Comparing band gaps across crystals that contain oxygen

For 10 crystals that contain oxygen, we worked out the band gaps. The method was evGW0@r2SCAN, and the program was VASP 6.6.1. The table shows the values. Before these calculations, the structures had been relaxed with a different method, HSE06. The mean atomic mass is not a calculated result. It follows from the formula.

| crystal | structure | band gap (eV) | mean atomic mass (u) |
|---|---|---|---|
| NbBiO4 | P2/c | 3.47 | 61.0 |
| BaSnO3 | cubic perovskite | 3.02 | 60.8 |
| ZrSn3O8 | Immm | 3.91 | 47.9 |
| LaAlO3 | cubic perovskite | 5.11 | 42.8 |
| LaYAl2O6 | P4/mmm | 5.00 | 37.8 |
| SrTiO3 | I4/mcm | 3.82 | 36.7 |
| Ca2Ti2SO5 | Fmm2 | 5.07 | 28.8 |
| TiSiO4 | P6_3mc | 7.48 | 23.3 |
| Na4InBH8Cl2O8 | P-4m2 | 7.26 | 17.7 |
| Na2BH4ClO4 | P4/nmm | 8.41 | 13.4 |

In the table, the band gap ranges from 3.02 eV for BaSnO3 to 8.41 eV for Na2BH4ClO4. So Na2BH4ClO4 has the largest band gap and BaSnO3 the smallest band gap. The band gap and the mean atomic mass tend to move in opposite directions. A crystal with a larger band gap usually has a lower mean atomic mass. LaAlO3 and SrTiO3 go against this trend. The band gap of LaAlO3 is larger (5.11 eV against 3.82 eV). But its mean atomic mass is higher (42.8 u against 36.7 u).